## Calculated values for crystals that contain lead: density of states near the Fermi level and formation energy

Here we turn to 13 crystals that contain lead. Their density of states near the Fermi level and formation energy, as listed in the table, come from calculations with PBE performed in GPAW. The mean atomic mass is not a calculated result. It follows directly from the chemical formula.

```
crystal            structure  DOS within 0.2 eV of the Fermi level (states/eV per atom)  formation energy (eV/atom)  mean atomic mass (u)
CdPbH4                P4/mmm                                                       0.11                       0.494                    54
LuGaPb                  Imma                                                       0.57                      -0.164                   151
TaPb2BiO6             P4/mmm                                                       0.17                      -1.467                    90
Ge5Pb                   P3m1                                                       0.13                       0.126                    95
ZnPbS2                P4/mmm                                                       0.20                      -0.332                    84
TiCuPbO4                I4mm                                                       0.16                      -1.463                    55
CdCu2PbTe4             I-42m                                                       0.30                      -0.185                   120
GaPb               CsCl type                                                       0.48                       0.057                   138
FeMoPbP                   Pm                                                       0.54                       0.030                    97
MgPb                  P4/mmm                                                       0.45                      -0.068                   116
Si3Ge4Pb                P3m1                                                       0.16                       0.151                    73
In2Au3Pb                  C2                                                       0.39                      -0.073                   171
NbPbO3      cubic perovskite                                                       0.39                      -1.990                    70
```

- The table shows a general tendency for the mean atomic mass to rise with the density of states near the Fermi level, even if individual crystals depart from it.
- Counter to this trend, the density of states near the Fermi level of NbPbO3 (0.39 states/eV per atom) is higher than that of Ge5Pb (0.13 states/eV per atom), and yet the mean atomic mass of NbPbO3 (70 u) is lower than that of Ge5Pb (95 u).
- No crystal in the table exceeds LuGaPb in density of states near the Fermi level (0.57 states/eV per atom), and none falls below CdPbH4 (0.11 states/eV per atom).